Table of mean nearest-neighbour distance and band gap for crystals that contain sulfur

Each row gives the mean nearest-neighbour distance and band gap of one of 11 crystals that contain sulfur, as calculated with r2SCAN in VASP.

| crystal | mean nearest-neighbour distance (Å) | band gap (eV) |
|---|---|---|
| Ca3SeS2 (P-3m1) | 2.88 | 2.58 |
| Zn3Se2S (Cmc2_1) | 2.37 | 2.20 |
| AlAgTeS (Cc) | 2.43 | 1.93 |
| Ca2TeS (R-3m) | 2.98 | 1.77 |
| MgPbSeS (P3m1) | 2.58 | 1.34 |
| Cd3HgTe3S (Pm) | 2.70 | 0.24 |
| Ta2S5 (Cmmm) | 2.38 | 0.00 |
| Cu2AgSbS4 (I-42m) | 2.34 | 0.00 |
| Zn3Hg3Te5S (P3m1) | 2.65 | 0.00 |
| Hf2S (P6_3/mmc) | 2.62 | 0.00 |
| Hg6SeS5 (P3m1) | 2.58 | 0.00 |

Band gap does not follow mean nearest-neighbour distance in any clear way across these crystals.